The table lists the density of states near the Fermi level, band gap, mean nearest-neighbour distance and Fermi velocity of 8 crystals that contain zinc, calculated with r2SCAN in the unnamed code.

| crystal | structure | DOS within 0.2 eV of the Fermi level (states/eV per atom) | band gap (eV) | mean nearest-neighbour distance (Å) | mean Fermi velocity (×10⁵ m/s) |
|---|---|---|---|---|---|
| ZnPt | P4/mmm | 0.206 | 0.0 | 2.662 | 11.946 |
| Zn2AgAu | Heusler | 0.227 | 0.0 | 2.720 | 14.895 |
| MgZnTe2 | P4/mmm | 0.270 | 0.0 | 2.916 | 3.775 |
| ZnAl | R-3m | 0.290 | 0.0 | 2.731 | 14.966 |
| ZnGaCuIr | I-4m2 | 0.291 | 0.0 | 2.638 | 7.684 |
| Zn2Au | antifluorite | 0.347 | 0.0 | 2.607 | 11.769 |
| ZnNiSb | half-Heusler | 0.361 | 0.0 | 2.547 | 8.860 |
| CaZn2 | P6/mmm | 0.619 | 0.0 | 2.768 | 6.648 |

MgZnTe2 has the largest mean nearest-neighbour distance, 2.916 Å, while ZnNiSb has the smallest, 2.547 Å. Across the table, the density of states near the Fermi level says little about the mean nearest-neighbour distance.